### Computed densities of states near the Fermi level for crystals that contain tantalum

The table below lists the densities of states near the Fermi level of 15 crystals that contain tantalum, as calculated with LDA in Elk. Relaxation of the crystal structures had been carried out beforehand with PBEsol. The column of mean atomic mass followed from the formula alone and was not part of the calculated results.

```
crystal	structure	DOS within 0.2 eV of the Fermi level (states/eV per atom)	mean atomic mass (u)
CaTaO3	cubic perovskite	0.23	53.80
TiTaC2	P4/mmm	0.30	63.21
TaNb2C3	P-3m1	0.33	67.13
TaSi3Ge4	P-43m	0.45	69.47
BaTaO3	cubic perovskite	0.23	73.26
Zr2TaP3	I4/mmm	0.52	76.05
TaMoN2	P-3m1	0.39	76.23
TiTaN	P3m1	0.27	80.94
TaVC	P3m1	0.42	81.30
Hf2TaC3	P-3m1	0.24	95.66
TiTaMo	Imma	0.84	108.26
TaNbMo2	Heusler	0.58	116.44
TaRh3	Cu3Au type	0.52	122.42
Ta2AgSb3	P-4m2	0.50	139.17
Ta2W	Fmmm	0.91	181.91
```

The 3 crystals that contain molybdenum had a mean density of states near the Fermi level of 0.60 states/eV per atom, compared with 0.41 states/eV per atom for the others. The table showed a tendency for the mean atomic mass to be higher in crystals where the density of states near the Fermi level was higher. Compared with Hf2TaC3, TaSi3Ge4 had a higher density of states near the Fermi level, 0.45 states/eV per atom against 0.24 states/eV per atom, and yet a lower mean atomic mass, 69.47 u against 95.66 u, contrary to the tendency.